Calculated values of the mean nearest-neighbour distance and band gap are reported here for 8 crystals that contain aluminium. All calculations used PBEsol as implemented in VASP.

| crystal | structure | mean nearest-neighbour distance (Å) | band gap (eV) |
|---|---|---|---|
| Al2O3 | Cmcm | 1.87 | 4.47 |
| YScAl2O6 | I-42m | 1.94 | 3.00 |
| La2ScAlO6 | R-3 | 2.02 | 4.39 |
| TiAlN2 | R-3m | 2.05 | 0.00 |
| AlAgS2 | P3m1 | 2.40 | 1.79 |
| YAl2Si2 | P-3m1 | 2.58 | 0.00 |
| Al7Ga | P4/mmm | 2.83 | 0.00 |
| TbZn2Al | Heusler | 2.84 | 0.00 |

The 3 crystals that contain oxygen have a mean band gap of 3.95 eV, compared with 0.36 eV for the rest. A larger band gap is, for the most part, accompanied by a smaller mean nearest-neighbour distance. The tendency does not hold for La2ScAlO6 and YScAl2O6. Although La2ScAlO6 has a larger band gap (4.39 eV, against 3.00 eV for YScAl2O6), its mean nearest-neighbour distance of 2.02 Å is larger than the 1.94 Å of YScAl2O6.